For 10 crystals of space group Pmm2 that contain tellurium, the minimum direct gap and lattice parameter a were calculated with PBEsol, using Quantum ESPRESSO 7.5, and are given in the following table. No calculation enters the mean atomic mass, which is given by the formula of each crystal.

| crystal | minimum direct gap (eV) | mean atomic mass (u) | a (Å) |
|---|---|---|---|
| Pb4Te2SeS | 0.195 | 149.38 | 4.38 |
| MgZnHg2Te4 | 0.300 | 125.16 | 4.52 |
| ZnBeHg2Te4 | 0.390 | 123.25 | 4.34 |
| Be2Cd4Te5Se | 0.920 | 98.72 | 4.29 |
| ZnCdTeSe | 0.477 | 96.09 | 4.26 |
| MgCdTeSe | 1.132 | 85.82 | 4.42 |
| BeCdTeSe | 0.958 | 82.00 | 4.02 |
| BaTiTe2H2 | 0.241 | 73.74 | 3.77 |
| Zn6Te2SeS3 | 1.073 | 68.55 | 4.00 |
| Na2Zn2TeC | 0.390 | 52.73 | 3.82 |

Of all crystals listed, MgZnHg2Te4 has the largest lattice parameter a (4.52 Å) and BaTiTe2H2 the smallest (3.77 Å). The lattice parameter a and the mean atomic mass tend to rise together across the table. The tendency does not hold for MgCdTeSe and ZnBeHg2Te4. With a lattice parameter a of 4.42 Å, MgCdTeSe exceeds ZnBeHg2Te4 (4.34 Å), but the mean atomic mass of MgCdTeSe, 85.82 u, is lower than that of ZnBeHg2Te4, 123.25 u.